**Effective electron mass, minimum direct gap and density computed for crystals that contain aluminium**

Listed below are 11 crystals that contain aluminium with their effective electron mass, minimum direct gap and density, as calculated with PBEsol+D3(BJ) in GPAW. The mean atomic mass listed for each crystal followed from its formula and was not computed.

```
crystal,structure,electron mass (mₑ),mean atomic mass (u),minimum direct gap (eV),density (g/cm³)
AlHgAsSe,R3m,0.043,95.4,0.36,6.4
Al2Te3,R3,0.274,87.4,0.92,5.0
AlIn2AsP2,P3m1,0.078,65.6,0.78,4.6
Al2SbAs,R3m,0.113,62.7,0.57,4.1
Al2Se3,R3,0.178,58.2,1.29,4.2
Al2GaAsP2,P3m1,0.322,43.4,1.68,3.5
Al2SeS,P6_3mc,0.459,41.2,2.19,3.1
KAlSi,half-Heusler,0.055,31.4,0.61,2.2
Al2S3,R3,0.427,30.0,2.04,2.5
GaAl3N4,P-4m2,0.368,25.8,3.30,4.0
AlN,wurtzite,0.303,20.5,4.20,3.3
```

A higher mean atomic mass mostly went together with a higher density. Not every crystal followed this tendency. Al2SeS, with a mean atomic mass of 41.2 u, had a higher mean atomic mass than GaAl3N4 (25.8 u), yet its density of 3.1 g/cm³ was lower than the 4.0 g/cm³ of GaAl3N4. The lower density of Al2SeS compared with GaAl3N4 came from the larger volume per atom of Al2SeS, 21.99 Å³ against 10.70 Å³. This outweighed its heavier atoms. AlHgAsSe showed the highest density in the table (6.4 g/cm³), while the lowest density, 2.2 g/cm³, was found for KAlSi. The density increased at every step along Al2S3 2.5 g/cm³, Al2Se3 4.2 g/cm³, Al2Te3 5.0 g/cm³, in which only one element changed, moving down its group.